This table collects calculated values of mean nearest-neighbour distance and band gap for 8 films with (100) faces that contain oxygen. The calculations used PBE+D3 as implemented in SIESTA.

```
crystal,crystal structure,film,mean nearest-neighbour distance (Å),band gap (eV)
SiGeO4(100),Cmmm,9.2 Å,1.7927,1.972
CdSO4(100),Pmn2_1,9.9 Å,1.6372,2.545
MgPbO2(100),P4/nmm,8.0 Å,2.0959,0.307
SnO2(100),–,"11 Å, O at the surface",2.0802,0.824
Sn4SO7(100),–,"11 Å, S at the surface",2.1369,0.000
LaSbO4(100),Pbcn,8.1 Å,2.0684,2.126
Sn4SeO7(100),–,"11 Å, Se at the surface",2.1504,0.000
ZnSnO3(100),C2/m,6.3 Å,1.9841,0.505
```

Averaged over the 4 crystals that contain tin, the band gap is 0.332 eV. For the remaining crystals the mean is 1.738 eV. The mean nearest-neighbour distance mostly falls as the band gap rises. SnO2(100) and ZnSnO3(100) form an exception. The band gap of SnO2(100) (0.824 eV) is larger than that of ZnSnO3(100) (0.505 eV). Even so, the mean nearest-neighbour distance of SnO2(100) (2.0802 Å) is larger than that of ZnSnO3(100) (1.9841 Å).